Calculated mean nearest-neighbour distance and work function of films that contain tantalum

This table gives calculated values of the mean nearest-neighbour distance and work function for 7 films that contain tantalum. The calculations used r2SCAN as implemented in GPAW.

```
crystal	crystal structure	film	mean nearest-neighbour distance (Å)	work function (eV)
TaNbC(11-20)	P3m1	6.2 Å	2.1056	3.4
TaC(001)	rock salt	11.2 Å	2.1806	3.6
HfTa2Si6(001)	C222	6.6 Å	2.5693	4.1
TaP(110)	I4_1md	7.1 Å	2.4553	4.1
TiTaSi4(110)	F222	8.3 Å	2.5117	4.2
TaAs(100)	I4_1md	5.2 Å	2.5667	4.7
TaVRu2(110)	P4/mmm	8.3 Å	2.5712	4.7
```

There is a tendency for a larger work function to go with a larger mean nearest-neighbour distance. TiTaSi4(110) and HfTa2Si6(001) go against this tendency. The work function of TiTaSi4(110) is larger (4.2 eV against 4.1 eV), while its mean nearest-neighbour distance is smaller: 2.5117 Å against 2.5693 Å.